I ran PBEsol calculations in Quantum ESPRESSO for 6 crystals of space group P4_12_12, and the table collects the resulting static permittivity and lattice parameter c.

| crystal | static relative permittivity | c (Å) |
|---|---|---|
| PbF2 | 19.2 | 8.0269 |
| SiO2 | 4.1 | 7.0039 |
| GeO2 | 5.7 | 7.1880 |
| TiO2 | 7.1 | 8.3385 |
| CO2 | 7.2 | 5.5819 |
| LiAlO2 | 6.3 | 6.2638 |

The static permittivity tells me little about the lattice parameter c here. The two do not seem to be related in any clear way. Consider CO2 5.5819 Å, SiO2 7.0039 Å, GeO2 7.1880 Å. Each step swaps one element for the next one down its group, and each step brings a rise in lattice parameter c.